We calculated the mean nearest-neighbour distance and formation energy of 8 crystals of space group Amm2 with r2SCAN, using VASP. The table shows the results.

```
crystal       mean nearest-neighbour distance (Å)  formation energy (eV/atom)
Sc3Al2GaN6                                  1.974                     -1.5442
ZrHfTi2O8                                   1.979                     -3.4855
KLaHf2O6                                    2.187                     -3.6492
Nb2CN                                       2.231                     -0.8536
Cs2AgAuO2                                   2.353                     -0.9052
Al3NiCuRh                                   2.512                     -0.7020
Ni2Pd4Sn3                                   2.610                     -0.3421
Nb2Mo2Si5Ge3                                2.659                     -0.3081
```

The formation energy and the mean nearest-neighbour distance tend to rise together: a higher formation energy usually goes with a larger mean nearest-neighbour distance. An exception is Sc3Al2GaN6, whose formation energy of -1.5442 eV/atom is higher than that of KLaHf2O6 (-3.6492 eV/atom), while its mean nearest-neighbour distance, 1.974 Å, is smaller than that of KLaHf2O6, 2.187 Å. Nb2Mo2Si5Ge3 has the highest formation energy in the table, -0.3081 eV/atom, and KLaHf2O6 has the lowest, -3.6492 eV/atom.

Whether all of these crystals can be made is not shown by the calculations, and some exist only on paper.